### A comparison of band gap and ionisation energy across films with (110) faces

The following table gives calculated values of band gap and ionisation energy for 17 films with (110) faces. All values were obtained with HSE06@PBE in GPAW 26.7.0. Relaxation of the crystal structures was carried out in advance with PBEsol.

```
crystal         crystal structure                     film  band gap (eV)  ionisation energy (eV)
Si(110)                   diamond         15.4 Å, H-capped          1.483                   4.994
CdS(110)              zinc blende                   18.6 Å          2.250                   6.637
In5As2P3(110)                   –  10 Å, As at the surface          1.529                   5.280
SrSe(110)               rock salt                   19.7 Å          2.743                   4.735
MgPbSe2(110)                    –   9 Å, Mg at the surface          1.749                   5.173
CdTe(110)             zinc blende                    4.6 Å          2.701                   5.757
NbGaO4(110)                  C2/m                   10.8 Å          5.385                   8.403
C(110)                    diamond         16.4 Å, H-capped          2.695                   3.525
Li4PC2N3(110)                Amm2                    8.0 Å          3.958                   5.476
Cd2As2O7(110)                C2/m                    5.5 Å          3.829                   8.870
Cs2SiF6(110)                Fm-3m                    6.3 Å          8.520                   9.685
MgZnO2(110)                P4/mmm                    6.4 Å          2.893                   5.827
InP(110)                        –   10 Å, P at the surface          1.680                   5.561
CsF(110)                rock salt                   10.5 Å          6.126                   6.815
Cs2InAgF6(110)              Fm-3m                   12.7 Å          4.139                   7.554
CaSO4(110)                  F-43m                    9.0 Å          5.787                   8.009
LiAgCl2(110)               P4/mmm                   13.3 Å          2.794                   5.963
```

As a rule, though with some exceptions, the crystals with a higher ionisation energy are also those with a larger band gap. One departure concerns CdS(110) and Li4PC2N3(110). With an ionisation energy of 6.637 eV, CdS(110) exceeds Li4PC2N3(110) (5.476 eV), while its band gap, at 2.250 eV, is smaller than that of Li4PC2N3(110), at 3.958 eV.